### A table of density, mean nearest-neighbour distance and formation energy for crystals that contain phosphorus

Here we look at 19 crystals that contain phosphorus. Their density, mean nearest-neighbour distance and formation energy, as listed below, are results of calculations with LDA, performed in VASP 6.6.1. We should point out that the mean atomic mass is simply obtained from the formula and was not calculated.

```
crystal    structure  mean atomic mass (u)  density (g/cm³)  mean nearest-neighbour distance (Å)  formation energy (eV/atom)
B6PN5          P-62m                 13.82              2.4                                 1.49                      -1.018
TaNbP2O8       I-4m2                 38.65              6.2                                 1.65                      -2.303
Sc3PO7           R3m                 25.26              3.3                                 1.78                      -3.516
Ga2BP3            Cc                 40.53              4.1                                 2.09                      -0.326
Li3PS4         I-42m                 22.50              2.0                                 2.17                      -1.034
Ga7InP8         P3m1                 53.17              4.4                                 2.35                      -0.367
AlGa2AsP4      P-4m2                 45.66              3.6                                 2.36                      -0.158
LiRu6P4        P-6m2                 67.02              8.5                                 2.38                      -0.575
Ga4SbP3        P-43m                 61.70              4.8                                 2.39                      -0.281
Al2GaSbP2       P3m1                 51.23              3.8                                 2.39                      -0.304
GaInP2          P3m1                 61.62              4.6                                 2.40                      -0.271
Al3SbAsP        P3m1                 51.43              3.6                                 2.44                      -0.345
Ga2SbP         P-4m2                 73.05              5.2                                 2.44                      -0.196
Zr4Si5P3          Pm                 49.85              5.1                                 2.53                      -0.817
In6As5P         P3m1                 91.21              5.6                                 2.59                      -0.202
In4Sb2AsP       Ama2                101.09              5.6                                 2.61                      -0.124
RbCd4P3         R-3m                 78.50              5.5                                 2.67                      -0.177
BaCuP       P6_3/mmc                 77.28              5.8                                 2.67                      -0.774
In2SbP          R-3m                 95.59              6.8                                 2.79                      -0.022
```

The table suggests a connection between formation energy and mean atomic mass. Crystals with a higher formation energy usually show a higher mean atomic mass as well. Not every crystal fits this picture. For AlGa2AsP4 the formation energy is -0.158 eV/atom, which is higher than the -0.774 eV/atom of BaCuP, but for BaCuP the mean atomic mass is 77.28 u, and that of AlGa2AsP4, 45.66 u, is lower. The formation energy ranges from -3.516 eV/atom for Sc3PO7 to -0.022 eV/atom for In2SbP.

With LDA, calculated volumes are usually a little smaller than measured ones, which makes the densities slightly too high.